## A table of gap between filled and empty levels and maximum atomic spin moment for point defects in crystals that contain selenium

For 8 point defects in crystals that contain selenium, we calculate the gap between filled and empty levels and maximum atomic spin moment with HSE06@PBE, running the calculations in GPAW, and collect the results in the table below. Before these calculations, PBEsol relaxes the crystal structures.

| crystal | crystal structure | defect | gap between filled and empty levels (eV) | max. spin moment of an atom (μB) |
|---|---|---|---|---|
| As2Se3 | – | As-on-Se antisite (site 1 of 2), sheet, cell of 30 atoms | 0.9 | 0.2 |
| SiSeS | P1 | 8.33% P | 1.5 | 0.3 |
| ZnSe2 | Pa-3 | I-doped, cell of 24 atoms | 0.9 | 0.2 |
| PdSeO4 | C2/c | 16.7% Ag | 1.4 | 0.4 |
| In4Se3S | – | 6.25% Cd, sheet | 0.7 | 0.1 |
| Na3AsSe3 | P2_13 | Si-doped, cell of 28 atoms | 1.4 | 0.2 |
| PbPSe3 | P2_1/c | I-doped, cell of 40 atoms | 0.7 | 0.2 |
| Ca4Sb2Se | P-6m2 | 12.5% Sn | 0.8 | 0.0 |

Between Ca4Sb2Se with 12.5% Sn, at 0.0 μB, and PdSeO4 with 16.7% Ag, at 0.4 μB, lie the maximum atomic spin moments of all the other crystals. Where the maximum atomic spin moment is larger, the gap between filled and empty levels tends to be larger too. With a maximum atomic spin moment of 0.2 μB, I-doped PbPSe3 outranks Ca4Sb2Se with 12.5% Sn at 0.0 μB. Its gap between filled and empty levels, however, comes out smaller: 0.7 eV for I-doped PbPSe3 against 0.8 eV for Ca4Sb2Se with 12.5% Sn.